For 17 crystals that contain germanium, we worked out the mean nearest-neighbour distance, density and formation energy. The method was r2SCAN, and the program was GPAW. The table shows the values. The mean atomic mass is not a calculated result. It follows from the formula.

\begin{tabular}{lrrrrr}
\hline
crystal & structure & mean nearest-neighbour distance (Å) & density (g/cm³) & formation energy (eV/atom) & mean atomic mass (u) \\
\hline
GeC7 & Cm & 1.600 & 4.522 & 0.70 & 19.6 \\
GeO2 & P6\_3/mmc & 1.724 & 2.751 & -1.56 & 34.9 \\
Si3GeC2 & P6\_3mc & 1.980 & 3.801 & 0.23 & 30.2 \\
HfSi5Ge6 & Cm & 2.414 & 4.922 & 0.14 & 62.9 \\
ZnCdCu4Ge2Se8 & Amm2 & 2.420 & 5.579 & -0.42 & 75.6 \\
Al7Si7Ge2 & P3m1 & 2.420 & 2.457 & 0.28 & 33.2 \\
SiGe7 & R3 & 2.451 & 5.427 & 0.19 & 67.1 \\
SiGe8Sn3 & P31m & 2.509 & 5.244 & 0.08 & 80.4 \\
TiTaSi3Ge & C222 & 2.538 & 7.274 & -0.43 & 64.3 \\
Cd3GeS4 & R3m & 2.563 & 5.475 & -0.61 & 67.3 \\
Nb2GeAs & P6\_3/mmc & 2.592 & 7.661 & -0.46 & 83.3 \\
W3Si4Ge2 & Cm & 2.607 & 10.661 & -0.14 & 89.9 \\
Pd3Pt2Ge2Sn3 & P3m1 & 2.607 & 9.996 & -0.19 & 121.1 \\
SiGe & NiAs type & 2.614 & 4.686 & 0.46 & 50.4 \\
Ge2Sb2Te4Se & Cm & 2.755 & 5.810 & -0.06 & 108.7 \\
GeSnPb2 & P-4m2 & 2.803 & 7.189 & 0.17 & 151.4 \\
CsKGe2I6 & R3m & 2.993 & 4.037 & -1.03 & 107.9 \\
\hline
\end{tabular}

The mean atomic mass and the mean nearest-neighbour distance tend to rise together. A crystal with a higher mean atomic mass usually has a larger mean nearest-neighbour distance too. The trend does not hold for SiGe8Sn3 and SiGe. SiGe8Sn3 has a mean atomic mass of 80.4 u and SiGe one of 50.4 u. Still, the mean nearest-neighbour distance of SiGe8Sn3 is smaller: 2.509 Å against 2.614 Å.

One more exception is ZnCdCu4Ge2Se8 compared with TiTaSi3Ge. Its mean atomic mass is higher, 75.6 u against 64.3 u. Its mean nearest-neighbour distance is smaller, 2.420 Å against 2.538 Å. Of all the crystals, CsKGe2I6 has the largest mean nearest-neighbour distance (2.993 Å). GeC7 has the smallest mean nearest-neighbour distance (1.600 Å).